**Calculated volume per atom and formation energy for crystals that contain tin**

This table holds calculated volume per atom and formation energy for 15 crystals that contain tin. The calculations used PBE+U and were run in VASP. Mean atomic masses are taken from the formulas and are not calculated results.

```
crystal       structure  volume per atom (Å³)  mean atomic mass (u)  formation energy (eV/atom)
Li2Eu2Sn           Fdd2                 28.69                 87.30                       −0.33
NaMnSn3O8            Cm                 13.75                 43.23                       −2.03
Mn3Ag2SnO8       Cmc2_1                 12.45                 44.80                       −1.54
MnCrSnO4     P2_12_12_1                 13.60                 41.38                       −1.88
Li2Ni2SnO6         Cmce                 10.75                 31.45                       −1.65
Ba2FeSn2O7      P-42_1m                 19.05                 56.66                       −2.32
Sr3VSnO7           I4mm                 13.96                 45.38                       −2.83
SmEu2Ru6Sn5        Immm                 21.25                118.16                       −0.21
ZrCr4Sn5O15        Cmm2                 13.29                 45.31                       −1.98
NaNiSnF6           P321                 13.61                 34.93                       −2.57
Sr2NiSn2O7      P-42_1m                 16.80                 48.61                       −2.21
EuCo2NiSn2        P-62m                 18.21                 94.32                       −0.17
Rb2CrSn3O9     P6_3/mmc                 15.53                 48.20                       −1.92
Na4GdSn6       P6_3/mmc                 28.92                 87.41                       −0.32
Mn3FeSn2O8         C2/m                 12.77                 41.86                       −1.94
```

Crystals with a higher mean atomic mass mostly have a larger volume per atom as well. Against this trend, Mn3Ag2SnO8 has a volume per atom of 12.45 Å³, which is smaller than the 13.61 Å³ of NaNiSnF6, although its mean atomic mass of 44.80 u is higher than the 34.93 u of NaNiSnF6.

At the top of the volume per atom range is Na4GdSn6 with 28.92 Å³, and at the bottom is Li2Ni2SnO6 with 10.75 Å³. For the crystals that contain oxygen, 10 in all, the mean volume per atom comes to 14.20 Å³, against 22.14 Å³ for the remaining ones.